# Computed gap between filled and empty levels and defect formation energy for oxygen vacancies

Here we collect gap between filled and empty levels and defect formation energy of 20 oxygen vacancies, each value calculated with PBEsol using VASP.

| crystal | crystal structure | defect | gap between filled and empty levels (eV) | defect formation energy (eV) |
|---|---|---|---|---|
| SiCO4 | P2 | O vacancy (site 2 of 6), cell of 35 atoms | 5.05 | 4.480 |
| Al4SnO8 | C2/m | O vacancy (next to 1 Al), cell of 25 atoms | 2.20 | 4.940 |
| Zn2Al3GaO8 | R-3m | O vacancy (next to 3 Al and 1 Zn), cell of 27 atoms | 2.07 | 6.000 |
| Ti4PbP6O24 | R-3 | O vacancy (site 2 of 4), cell of 34 atoms | 2.04 | 4.364 |
| MgAlGaO4 | Imma | O vacancy (next to 1 Al, 2 Ga and 1 Mg), cell of 27 atoms | 2.00 | 5.712 |
| SnSiO4 | P-42_1m | O vacancy (3-fold site), cell of 23 atoms | 1.79 | 4.308 |
| SiGeSn2O8 | P2/m | O vacancy (next to 1 Ge and 2 Sn), cell of 47 atoms | 1.59 | 3.636 |
| HfSiGe2O8 | Cmmm | O vacancy (next to 2 Ge and 1 Si), cell of 23 atoms | 1.24 | 4.320 |
| ZrTiPb2O6 | Cm | O vacancy (next to 2 Zr), cell of 29 atoms | 0.74 | 5.220 |
| Zn3AlInO6 | R3m | O vacancy (site 3 of 6), cell of 32 atoms | 0.65 | 4.458 |
| BaHfSO2 | P4mm | O vacancy, cell of 29 atoms | 0.35 | 6.665 |
| Ba2LaTaO6 | R-3 | O vacancy, cell of 29 atoms | 0.16 | 6.460 |
| Ti2SO | Imm2 | O vacancy, cell of 31 atoms | 0.11 | 5.414 |
| InFe3O6 | R3 | O vacancy (site 2 of 2), cell of 39 atoms | 0.00 | 3.151 |
| BaSr2Ti3O9 | P-3m1 | O vacancy (site 2 of 2), cell of 29 atoms | 0.00 | 5.286 |
| BaTiO3 | cubic perovskite | O vacancy, cell of 34 atoms | 0.00 | 4.975 |
| TaNbO5 | Pm | O vacancy (next to 2 Ta), cell of 27 atoms | 0.00 | 5.280 |
| Co3O4 | Fd-3m | O vacancy, cell of 27 atoms | 0.00 | 3.591 |
| WO3 | P4/nmm | O vacancy (next to 2 W), cell of 31 atoms | 0.00 | 3.631 |
| SrTiO3 | cubic perovskite | O vacancy, cell of 39 atoms | 0.00 | 5.385 |

The defect formation energy hardly separates the O vacancy in Al4SnO8 (4.940 eV) from the O vacancy in BaTiO3 (4.975 eV). The gap between filled and empty levels does, with 2.20 eV against 0.00 eV. For this set, knowing the defect formation energy tells us little about the gap between filled and empty levels. The 4 crystals that contain silicon have a mean gap between filled and empty levels of 2.42 eV. The others average 0.65 eV.

All defects here are neutral. Their energies assume that atoms are exchanged with the pure elements.